Here we compare 12 crystals of three elements in terms of their minimum direct gap and minimum optical phonon frequency. The values were computed with PBE, using the unnamed code.

| crystal | structure | minimum direct gap (eV) | min. optical phonon at Γ (cm⁻¹) |
|---|---|---|---|
| ScAl3O6 | R3 | 5.20 | 232 |
| NaGe2N3 | Cmc2_1 | 2.45 | 147 |
| Y3AlN4 | R-3m | 1.22 | 97 |
| TiSiC2 | Cm | 1.01 | 64 |
| Hf3Sn3N8 | P-6 | 1.06 | 52 |
| Na2SO4 | Cmcm | 5.14 | 41 |
| Zn5Te2S3 | R3m | 0.25 | 32 |
| AgBiO2 | P6_3/mmc | 1.66 | 14 |
| Tl2SnCl6 | Fm-3m | 2.45 | −36 |
| Sc6AlN7 | C2/m | 0.76 | −63 |
| WSiO5 | I4mm | 1.76 | −196 |
| YAl2N3 | Cmcm | 2.06 | −273 |

Knowing the minimum optical phonon frequency of a crystal here tells us little about its minimum direct gap, since the two do not appear to be related in any clear way. In this set, no crystal exceeds ScAl3O6 in minimum optical phonon frequency (232 cm⁻¹), and none falls below YAl2N3 (−273 cm⁻¹).

Where the table lists a negative frequency, the mode is in fact imaginary. Such a mode indicates that the structure is not stable in this form.